**Results for films that contain platinum: work function and density of states near the Fermi level**

For 8 films that contain platinum, the work function and density of states near the Fermi level were calculated with WC using GPAW 26.7.0, and the table gives the results. The geometries used here were relaxed with PBEsol in an earlier step.

```
crystal         crystal structure                     film  work function (eV)  DOS within 0.2 eV of the Fermi level (states/eV per atom)
PtBi2(100)                 I4/mmm                   10.2 Å                4.37                                                       0.27
In2Pt3Sn4(111)                  –  11 Å, In at the surface                4.22                                                       0.45
Pt2SiGe(010)               Pmc2_1                   18.1 Å                4.68                                                       0.39
AuPt2(111)                      –  14 Å, Au at the surface                5.43                                                       1.23
Al2Pt(110)                      –   8 Å, Al at the surface                4.52                                                       0.44
TiPtSi2(010)               P2_1/m                    5.6 Å                4.32                                                       0.71
AlInPt(110)                     –   8 Å, In at the surface                4.39                                                       0.46
NiPtGe2(100)               Pmn2_1                    3.6 Å                4.89                                                       0.44
```

The work function ranges from 4.22 eV for In2Pt3Sn4(111) to 5.43 eV for AuPt2(111). The work function does not follow the density of states near the Fermi level in any clear way here.